### Computed mean nearest-neighbour distance and band gap of films with (010) faces

We run r2SCAN calculations in VASP on 17 films with (010) faces and collect their mean nearest-neighbour distance and band gap in the table below.

```
crystal            crystal structure    film  mean nearest-neighbour distance (Å)  band gap (eV)
HfSiO4(010)                     Cmmm   6.6 Å                               1.8158           2.70
GeSnN2(010)                     Ima2   3.8 Å                               1.8618           1.20
MgZnO2(010)                   Pmc2_1   5.6 Å                               1.8860           2.48
CaAl2O4(010)                  P2_1/m   5.7 Å                               1.9262           4.37
Al2PN(010)                        Cm  10.4 Å                               1.9741           2.88
B3SbAs2(010)                    Imm2   5.2 Å                               2.1011           0.00
CaF2(010)                     Pmc2_1   8.3 Å                               2.2322           6.38
ZnCu2GeSe2S2(010)             Pmn2_1  13.2 Å                               2.2879           0.92
MgZn2Se3(010)                   Imm2   6.1 Å                               2.4195           2.70
PdGe(010)                       Pnma   7.0 Å                               2.4580           0.00
ZrWSi2(010)                   Pmc2_1  10.0 Å                               2.4862           0.00
HfPtSi2(010)                  Pmn2_1  17.1 Å                               2.5246           0.00
PtRu5(010)                      Pmmn  19.3 Å                               2.6118           0.00
NbAl6W(010)                     C2/m   9.7 Å                               2.6539           0.00
TiMo(010)                       Cmmm   9.3 Å                               2.6672           0.00
NbW(010)                        Cmmm   4.5 Å                               2.6705           0.00
CuAg2Sn(010)                  P2_1/m   4.5 Å                               2.7093           0.00
```

Of all these crystals, HfSiO4(010) shows the smallest mean nearest-neighbour distance at 1.8158 Å, while CuAg2Sn(010) reaches 2.7093 Å, the largest mean nearest-neighbour distance here. When the mean nearest-neighbour distance goes up, the band gap mostly goes down. CaF2(010) breaks this: its mean nearest-neighbour distance is 2.2322 Å against 1.8618 Å for GeSnN2(010), so it has the larger mean nearest-neighbour distance, yet its band gap of 6.38 eV is larger than the 1.20 eV of GeSnN2(010).